Below are density of states near the Fermi level, defect formation energy and maximum shift of a host atom of 12 point defects in crystals that contain phosphorus. All values were calculated in the unnamed code with r2SCAN.

```
crystal     crystal structure                                            defect  DOS within 0.4 eV of the Fermi level (states/eV per atom)  defect formation energy (eV)  max. shift of a host atom (Å)
Ag2P2O7                  C2/m         O vacancy (site 2 of 3), cell of 32 atoms                                                       0.29                           2.9                          0.396
TaNbP2                     Cm  P-on-Ta antisite (site 1 of 3), cell of 36 atoms                                                       0.31                           4.6                          0.056
LaRu4P12                 Im-3                 Xe interstitial, cell of 35 atoms                                                       0.13                          11.9                          1.346
WP2                      C2/m         P vacancy (8-fold site), cell of 35 atoms                                                       0.36                           2.1                          0.144
TaNb7As2P6                 Cm         P vacancy (site 1 of 6), cell of 31 atoms                                                       0.33                           4.4                          0.058
In6PN5                   P3m1         N vacancy (site 3 of 5), cell of 35 atoms                                                       0.12                           1.4                          0.586
GaInP2                   R-3m                       P vacancy, cell of 27 atoms                                                       0.28                          -0.5                          0.250
GaNi7P2                I4/mmm       Ni vacancy (10-fold site), cell of 49 atoms                                                       0.52                           1.0                          0.056
ThAgPO                 P4/nmm                  F interstitial, cell of 33 atoms                                                       0.21                          -1.5                          0.184
Ta2BP                    R-3m                      Ta vacancy, cell of 27 atoms                                                       0.35                           3.9                          0.114
CaCuP                P6_3/mmc                      Ca vacancy, cell of 23 atoms                                                       0.20                           3.7                          0.076
Sc7P3                  P6_3mc                       P vacancy, cell of 39 atoms                                                       0.93                           0.7                          0.188
```

The highest defect formation energy belongs to the Xe interstitial in LaRu4P12, at 11.9 eV. The lowest defect formation energy belongs to the F interstitial in ThAgPO, at -1.5 eV. The maximum shift of a host atom does not follow the defect formation energy in any clear way here. Defect energies are for neutral defects, with atoms exchanged with the pure elements.